Table of formation energy and Fermi velocity for crystals of the Cu3Au type

This table records the formation energy and Fermi velocity calculated for 8 crystals of the Cu3Au type. SIESTA 5.4.2 was used with PBE throughout.

| crystal | formation energy (eV/atom) | mean Fermi velocity (×10⁵ m/s) |
|---|---|---|
| Mg3Sc | −0.0330 | 4.302 |
| Al3Ag | 0.0262 | 13.004 |
| ScIn3 | −0.3083 | 6.503 |
| Zr3Hf | 0.0496 | 4.407 |
| LaIn3 | −0.4750 | 5.993 |
| Nb3Si | −0.2441 | 2.991 |
| Ag3Pd | −0.0459 | 9.329 |
| YPb3 | −0.2907 | 5.887 |

Sorting the crystals by formation energy did not bring the Fermi velocities into any clear order. No crystal in the table had a Fermi velocity above that of Al3Ag, which was 13.004 ×10⁵ m/s, or below that of Nb3Si, which was 2.991 ×10⁵ m/s.